The table gives calculated values of the band gap, formation energy, density of states near the Fermi level and density for 7 crystals of space group P-43m. The calculations were done in VASP 6.6.1 with r2SCAN.

```
crystal    band gap (eV)  formation energy (eV/atom)  DOS within 0.2 eV of the Fermi level (states/eV per atom)  density (g/cm³)
Mg3Cu3P4           0.000                     -0.2640                                                      0.502             3.64
Mg3Cu3As4          0.000                     -0.2323                                                      0.470             4.74
Mg3Cu3Sb4          0.000                     -0.0643                                                      0.414             5.14
Nb2Cd3P4           0.000                     -0.0895                                                      0.630             5.40
Ga4C               0.000                      0.5294                                                      0.309             6.09
Ge4SnPb3           0.000                      0.1950                                                      0.108             6.84
GePb7              0.000                      0.1971                                                      0.246             8.04
```

The density ranges from 3.64 g/cm³ for Mg3Cu3P4 up to 8.04 g/cm³ for GePb7. When the crystals are compared, those with a higher density usually also show a higher formation energy, though there may be exceptions. Nb2Cd3P4 and Mg3Cu3Sb4 go against this tendency. Nb2Cd3P4 has the higher density of the two (5.40 g/cm³ against 5.14 g/cm³), but its formation energy (-0.0895 eV/atom) is lower than that of Mg3Cu3Sb4 (-0.0643 eV/atom). The series Mg3Cu3P4 3.64 g/cm³, Mg3Cu3As4 4.74 g/cm³, Mg3Cu3Sb4 5.14 g/cm³ changes only one element, which moves down a group of the periodic table. The density increases at each step. The 3 crystals that contain magnesium have a mean density of 4.51 g/cm³, while the others have a mean density of 6.59 g/cm³.